For 12 sheets that contain selenium I calculated the mean nearest-neighbour distance, density of states near the Fermi level and layer spacing with LDA, using SIESTA, and the following table sets out the results.

| crystal | form | mean nearest-neighbour distance (Å) | DOS within 0.2 eV of the Fermi level (states/eV per atom) | layer spacing (Å) |
|---|---|---|---|---|
| Bi3Se4 | 2 layers | 2.91 | 0.36 | 12.14 |
| GeTeSe | 3 layers | 2.69 | 0.62 | 6.23 |
| TaSe2 | 2 layers | 2.58 | 0.66 | 6.04 |
| VSeS | 2 layers | 2.37 | 0.83 | 5.89 |
| ZrTeSe | 4 layers | 2.74 | 0.24 | 6.32 |
| TiSe2 | 2 layers | 2.53 | 0.27 | 5.87 |
| FeBi2Se4 | 2 layers | 2.75 | 0.74 | 12.49 |
| Ni2TeSe | 2 layers | 2.39 | 1.03 | 5.49 |
| YMoSe3 | 2 layers | 2.53 | 0.61 | 9.49 |
| TiSnSe4 | 2 layers | 2.57 | 0.24 | 5.93 |
| HfTaSe4 | 2 layers | 2.59 | 0.38 | 5.97 |
| TiPtTe2Se2 | 3 layers | 2.54 | 0.27 | 5.92 |

Of the crystals in the table, FeBi2Se4 has the largest layer spacing (12.49 Å) and Ni2TeSe the smallest (5.49 Å). If I compare two crystals from the table, the one with the larger layer spacing more often than not has the larger mean nearest-neighbour distance. Compare YMoSe3 and HfTaSe4. The layer spacing is 9.49 Å for YMoSe3 and 5.97 Å for HfTaSe4, the mean nearest-neighbour distance 2.53 Å and 2.59 Å. Here the crystal with the larger layer spacing has the smaller mean nearest-neighbour distance, contrary to the trend.